Elastic constant C33, density and elastic constant C11 for a set of crystals that contain aluminium

The following table gathers calculated elastic constant C33, density and elastic constant C11 for 12 crystals that contain aluminium. The calculations were performed in UPET 0.3.1 at the PET-OMat-S level. It should be borne in mind that the mean atomic mass follows from the formula rather than from the calculations.

```
crystal               C33 (GPa)  density (g/cm³)  mean atomic mass (u)  C11 (GPa)
Al9CdCoMo (P-6m2)          51.9             4.22                    43     131.54
Sr4AlGa3Si4H4 (P3m1)       63.9             3.84                    44     137.59
Al3CuAg3Pt (P4mm)         138.4             8.71                    83     106.97
Al5Co (R-3c)              141.0             3.69                    32     161.69
Al2CS (P3m1)              152.0             2.59                    25     218.66
Al2Co (I4/mmm)            172.0             4.83                    38     139.05
La2MnAlO6 (P4/mmm)        181.3             6.50                    46     289.15
YAl2Ga4AsN8 (I-4m2)       193.9             4.96                    38      92.00
Al6Co2AgIr3 (P-3m1)       267.6             9.86                    80     289.42
Al2Co3Cu3 (R-3m)          317.2             7.39                    53     266.14
Ti8Al2C3N3 (P3m1)         332.5             4.54                    32     357.18
AlMoN2 (P6_3/mmc)         765.5             6.62                    38     512.91
```

Taken as a whole, the table shows the elastic constant C11 increasing with the elastic constant C33, albeit not in every case. The tendency does not hold for YAl2Ga4AsN8 and Al5Co. Although the elastic constant C33 of YAl2Ga4AsN8 is higher (193.9 GPa as against 141.0 GPa), its elastic constant C11 of 92.00 GPa is lower than the 161.69 GPa of Al5Co. The 3 crystals that contain nitrogen have a mean elastic constant C11 of 320.70 GPa, the remainder one of 193.36 GPa. At 512.91 GPa, the elastic constant C11 of AlMoN2 is the highest in the table, whereas that of YAl2Ga4AsN8, at 92.00 GPa, is the lowest.

Whether each of these crystals can be prepared is not something these calculations can establish, and a number of them exist only in theory.